Calculations with r2SCAN in the unnamed code gave the net spin moment per atom and density of states near the Fermi level of 8 films that contain ruthenium, which are collected in the table below. Before these calculations, the structures had been relaxed using PBEsol.

| crystal | crystal structure | film | net moment per atom (μB) | DOS within 0.2 eV of the Fermi level (states/eV per atom) |
|---|---|---|---|---|
| Fe2NiRu(110) | P4/mmm | 6.3 Å | 2.039 | 0.92 |
| FeCoRu(010) | – | 8 Å, Ru at the surface | 1.834 | 0.91 |
| Co4Ru(001) | C2/m | 15.8 Å | 1.640 | 0.87 |
| Mn2PtRuP2(100) | Pmn2_1 | 3.6 Å | 1.359 | 0.45 |
| AlCo3Ru2(001) | – | 12 Å, Al at the surface | 0.785 | 1.00 |
| CoCu2Ru(11-20) | P3m1 | 7.7 Å | 0.667 | 0.70 |
| Ti2Ru2SeO7(010) | – | 13 Å, Se at the surface | 0.332 | 0.38 |
| CoRuSiGe(100) | P2_1 | 13.9 Å | 0.173 | 0.38 |

The table showed a tendency for the net spin moment per atom to be larger in crystals where the density of states near the Fermi level was higher. Compared with FeCoRu(010), AlCo3Ru2(001) had a higher density of states near the Fermi level, 1.00 states/eV per atom against 0.91 states/eV per atom, and yet a smaller net spin moment per atom, 0.785 μB against 1.834 μB, contrary to the tendency.